## Calculated band gaps of crystals that contain oxygen

The table lists the band gaps of 8 crystals that contain oxygen, calculated with vdW-DF-cx in SIESTA 5.4.2. The geometries were not optimised in these runs but taken from relaxations performed with r2SCAN. The mean atomic mass requires no calculation beyond the formula and is given for reference.

```json
[
  {"crystal": "HfNb3O8", "structure": "Pmmm", "mean atomic mass (u)": 48.8, "band gap (eV)": 0.0},
  {"crystal": "ZrHfO", "structure": "P2/m", "mean atomic mass (u)": 95.2, "band gap (eV)": 0.0},
  {"crystal": "La2TiNiO6", "structure": "Fm-3m", "mean atomic mass (u)": 48.0, "band gap (eV)": 0.8},
  {"crystal": "Zr3GeO8", "structure": "Pmmm", "mean atomic mass (u)": 39.5, "band gap (eV)": 1.1},
  {"crystal": "Zr3SiO8", "structure": "Pmmm", "mean atomic mass (u)": 35.8, "band gap (eV)": 1.4},
  {"crystal": "Hf2GeSnO8", "structure": "Immm", "mean atomic mass (u)": 56.4, "band gap (eV)": 1.8},
  {"crystal": "ZrSiO4", "structure": "P2", "mean atomic mass (u)": 30.6, "band gap (eV)": 4.8},
  {"crystal": "Y2Si2O7", "structure": "P2_1/m", "mean atomic mass (u)": 31.5, "band gap (eV)": 5.4}
]
```

The 3 crystals that contain silicon have a mean band gap of 3.9 eV, compared with 0.7 eV for the rest. Band gap and mean atomic mass broadly run against each other in this set, with a larger band gap usually matched by a lower mean atomic mass. The tendency does not hold for Hf2GeSnO8 and La2TiNiO6. Although Hf2GeSnO8 has a larger band gap (1.8 eV, against 0.8 eV for La2TiNiO6), its mean atomic mass of 56.4 u is higher than the 48.0 u of La2TiNiO6.